Here we look at 9 point defects in crystals that contain zirconium. For each one the table gives gap between filled and empty levels and maximum atomic spin moment, calculated with r2SCAN+rVV10 using the unnamed plane-wave code. Before these calculations, each structure had been relaxed with r2SCAN.

| crystal | crystal structure | defect | gap between filled and empty levels (eV) | max. spin moment of an atom (μB) |
|---|---|---|---|---|
| ZrHfO4 | I-4m2 | 20% Y | 0.0 | 0.1 |
| ZrTiPb2O6 | P4mm | In-doped, cell of 30 atoms | 0.9 | 0.2 |
| Ba4Zr3SnO12 | P4/mmm | Zr vacancy (site 1 of 2), cell of 39 atoms | 0.0 | 0.5 |
| ZrO2 | Pca2_1 | N-doped, cell of 24 atoms | 1.6 | 0.6 |
| ZrTi3O8 | Pm | Ti interstitial, cell of 25 atoms | 0.3 | 0.7 |
| ZrTiO4 | C2/m | V-doped, cell of 36 atoms | 1.3 | 0.7 |
| ZrHf3O8 | I-42m | Hf vacancy (site 1 of 2), cell of 23 atoms | 0.7 | 0.7 |
| Ba3Zr2O7 | I4/mmm | Zr vacancy, cell of 23 atoms | 0.0 | 0.9 |
| ScZrTaO6 | P4_2nm | Ta vacancy, cell of 35 atoms | 0.8 | 1.1 |

Knowing the maximum atomic spin moment of a crystal here tells us little about its gap between filled and empty levels. The two are not clearly related.